# Calculated effective electron mass and mean nearest-neighbour distance for crystals of space group F-43m

Below are the effective electron mass and mean nearest-neighbour distance of 17 crystals of space group F-43m. We calculated them with PBEsol, using Quantum ESPRESSO 7.5. These results say nothing about whether each crystal can actually be made. Some of them exist only on paper.

```
crystal	electron mass (mₑ)	mean nearest-neighbour distance (Å)
CaMgCo4S8	0.4	2.29
HfSiO4	0.7	1.68
CaTaSbO6	0.4	2.05
CsKPdF6	2.6	2.18
NaCaHfNbO6	0.5	2.15
BaCaFeH6	1.3	1.83
BaSrZrTiO6	0.6	2.15
SrZrHfPbO6	0.4	2.23
CsRbInAgF6	0.4	2.33
CaSeO4	0.4	1.88
KCaHfNbO6	0.5	2.16
LiTlGeF6	1.9	1.98
CsRbPdCl6	0.8	2.59
CsKPtF6	2.3	2.20
CsKNiF6	3.7	2.07
CsRbNiF6	4.0	2.08
CsCaHfNbO6	0.5	2.18
```

Knowing the mean nearest-neighbour distance of a crystal here does not help to guess its effective electron mass.